## The transverse speed of sound and longitudinal speed of sound of crystals of two elements as calculated

I used LAMMPS 22 Jul 2025 with EAM to calculate the transverse speed of sound and longitudinal speed of sound of 10 crystals of two elements. The table collects the results. No calculation was needed for the mean atomic mass, since the formula fixes it.

```
crystal,structure,transverse speed of sound (km/s),longitudinal speed of sound (km/s),mean atomic mass (u)
NiMo3,P2/m,3.09,5.7,86.6
Pd2Pt3,C2/m,1.91,4.5,159.6
FeAg3,Cu3Au type,2.18,4.4,94.9
CoAg,Cmmm,2.11,4.5,83.4
W3Mo5,Cmm2,3.17,5.9,128.9
Fe3Ni2,C2/m,2.27,4.9,57.0
Co3Cu,C2/m,2.65,5.3,60.1
Fe4Ni3,R-3m,2.35,4.9,57.1
Al5Cu,P2/m,3.21,6.4,33.1
Ni3Pd2,C2/m,2.10,4.5,77.8
```

Crystals with a higher transverse speed of sound mostly have a higher longitudinal speed of sound as well. I note FeAg3 and Pd2Pt3 as one departure from the rule. The transverse speed of sound of FeAg3 (2.18 km/s) is higher than that of Pd2Pt3 (1.91 km/s), and still its longitudinal speed of sound, 4.4 km/s, is lower than 4.5 km/s. In this table the highest transverse speed of sound belongs to Al5Cu, with 3.21 km/s, and the lowest transverse speed of sound to Pd2Pt3, with 1.91 km/s.